**Defect formation energy, maximum shift of a host atom and gap between filled and empty levels of oxygen interstitials**

Here we look at 11 oxygen interstitials. The table shows their defect formation energy, maximum shift of a host atom and gap between filled and empty levels. We calculated these values with PBEsol, using VASP 6.6.1.

| crystal | crystal structure | defect | defect formation energy (eV) | max. shift of a host atom (Å) | gap between filled and empty levels (eV) |
|---|---|---|---|---|---|
| Hf2SiGeO8 | I-4 | O interstitial, cell of 25 atoms | 2.2 | 0.878 | 4.5 |
| LaYSc2O6 | R3 | O interstitial, cell of 31 atoms | 0.3 | 0.273 | 3.5 |
| Zr2HfTiO8 | I-42m | O interstitial, cell of 25 atoms | 1.7 | 0.792 | 3.1 |
| MgZn2O3 | Cm | O interstitial, cell of 37 atoms | 1.4 | 0.779 | 1.5 |
| ScZnInO4 | R3m | O interstitial, +3% biaxial strain in the (0001) plane, cell of 29 atoms | 0.7 | 0.807 | 1.4 |
| Al2AsP | P-4m2 | O interstitial, cell of 33 atoms | -2.0 | 0.437 | 1.3 |
| MgZn2Te3 | P3m1 | O interstitial, cell of 25 atoms | -1.6 | 1.479 | 1.2 |
| Sc3In2N5 | C2/m | O interstitial, cell of 31 atoms | 0.6 | 0.500 | 1.1 |
| Li3Sb | P6_3/mmc | O interstitial, cell of 25 atoms | -2.5 | 1.066 | 0.4 |
| MgHg2Te3 | P3m1 | O interstitial, cell of 25 atoms | -1.4 | 0.923 | 0.0 |
| MgHgTeSe | P3m1 | O interstitial, cell of 37 atoms | -1.5 | 1.027 | 0.0 |

There is a tendency in the table. Crystals with a higher defect formation energy generally show a larger gap between filled and empty levels. It holds for most crystals, but not necessarily for all. Take the O interstitial in MgHg2Te3 and the O interstitial in Al2AsP as a counterexample. Their defect formation energy values are -1.4 eV and -2.0 eV. Their gap between filled and empty levels values are 0.0 eV and 1.3 eV. So the O interstitial in MgHg2Te3 has the higher defect formation energy, but its gap between filled and empty levels is smaller. Take the 5 crystals that contain oxygen. Their gap between filled and empty levels averages 2.8 eV. The other crystals average 0.7 eV. The defects are neutral. Their energies refer to exchanging atoms with the pure elements.